The following table gives calculated values for 11 crystals of space group Pmmn that contain nitrogen. The lattice parameter c, lattice parameter b, density and mean nearest-neighbour distance were computed with r2SCAN, and all runs were performed with the unnamed code.

```
crystal  c (Å)   b (Å)  density (g/cm³)  mean nearest-neighbour distance (Å)
YScN2     6.66  4.7319            5.153                                2.300
Zr2CN     6.59  4.6394            6.881                                2.304
Hf2CN     6.50  4.5710           13.186                                2.269
ScInN2    6.43  4.5874            6.495                                2.252
ScZrN2    6.42  4.5410            5.827                                2.261
Nb2CN     6.34  4.4256            7.959                                2.187
ScGaN2    6.07  4.4515            5.692                                2.131
Ti2CN     6.07  4.2723            5.161                                2.124
ScAlN2    6.01  4.3754            4.201                                2.074
ZrHfN2    5.48  5.4570           10.439                                2.267
HfVN2     5.09  5.3186           10.608                                2.137
```

At the upper end of the range, ZrHfN2 reaches a lattice parameter b of 5.4570 Å. At the lower end stands Ti2CN, with 4.2723 Å. In general, the larger the mean nearest-neighbour distance, the larger the lattice parameter b, with some exceptions. The comparison of Hf2CN with HfVN2 runs against this tendency. Although the mean nearest-neighbour distance of Hf2CN is larger, at 2.269 Å compared with 2.137 Å, its lattice parameter b of 4.5710 Å is smaller than the 5.3186 Å of HfVN2. A similar departure is observed when Zr2CN is compared with ZrHfN2. The mean nearest-neighbour distance is larger for Zr2CN (2.304 Å) than for ZrHfN2 (2.267 Å), whereas the lattice parameter b of Zr2CN (4.6394 Å) is smaller than that of ZrHfN2 (5.4570 Å). The lattice parameter b follows no uniform direction along the series Ti2CN 4.2723 Å, Zr2CN 4.6394 Å, Hf2CN 4.5710 Å, although only one element is replaced down its group.